I ran MACE-MPA-0 calculations in MACE 0.3.16 for 16 crystals of space group I4/m, and the table below gives the density and Debye temperature that came out of them.

```
crystal,density (g/cm³),elastic Debye temperature (K)
Ti5CN4,5.320,940.4
Sc4GaN5,4.773,775.6
Mg4ZnO5,4.137,766.3
ZrHf4N5,12.351,470.6
Fe4Ni,7.961,452.5
NbNi4,8.910,445.2
Ba2NbSnO6,6.508,439.6
Pd4Mo,11.332,354.3
ZnCd4O5,7.655,351.2
Sr2TiMoS6,3.937,314.8
Ba4SrO5,5.671,305.7
Sr2TiIrS6,4.795,300.9
Na4PtO4,4.674,265.5
Cu4TeSe5,6.794,249.9
Sr5TeSe4,4.498,248.2
Ag4TeSe5,7.054,186.0
```

ZrHf4N5 comes out with the highest density in the table (12.351 g/cm³), and Sr2TiMoS6 with the lowest density (3.937 g/cm³). I looked for a link between the density and the Debye temperature, but within this table there is none that stands out. Averaged over the 4 crystals that contain strontium, the density is 4.725 g/cm³, compared with 7.289 g/cm³ for the rest. With a density of 4.773 g/cm³, Sc4GaN5 is almost level with Sr2TiIrS6 at 4.795 g/cm³, but the Debye temperature is 775.6 K for Sc4GaN5 and 300.9 K for Sr2TiIrS6.